Crystals of space group I-42m, calculated band gaps

For 11 crystals of space group I-42m, the band gaps were calculated with PBEsol in GPAW. The values are given below. The calculations used structures previously relaxed with PBE. The mean atomic mass requires no calculation beyond the formula. The band gaps obtained with PBEsol are usually underestimated relative to measurement.

```
crystal     band gap (eV)  mean atomic mass (u)
HfCu4S4               1.4                    62
KAg2PS4               1.1                    52
MnAl2Te4              0.8                    88
HfAg4S4               0.9                    82
HfAu4S4               0.0                   122
BaZrAl2Se6            0.0                    76
Zr3HfO8               4.1                    48
SrTi2PbO6             1.9                    49
Si7Pb                 0.0                    50
Zr2HfTiO8             3.4                    45
Li2TiCu2S4            1.4                    35
```

HfCu4S4 1.4 eV, HfAg4S4 0.9 eV, HfAu4S4 0.0 eV: one element moves down its group of the periodic table, and the band gap decreases each time. A tendency is seen for the mean atomic mass to be lower in crystals whose band gap is larger. Against the tendency, the mean atomic mass of HfAg4S4 is higher than that of Si7Pb (82 u against 50 u), although HfAg4S4 has the larger band gap (0.9 eV against 0.0 eV). Averaged over the 3 crystals that contain oxygen, the band gap is 3.1 eV. Over the remaining crystals it is 0.7 eV.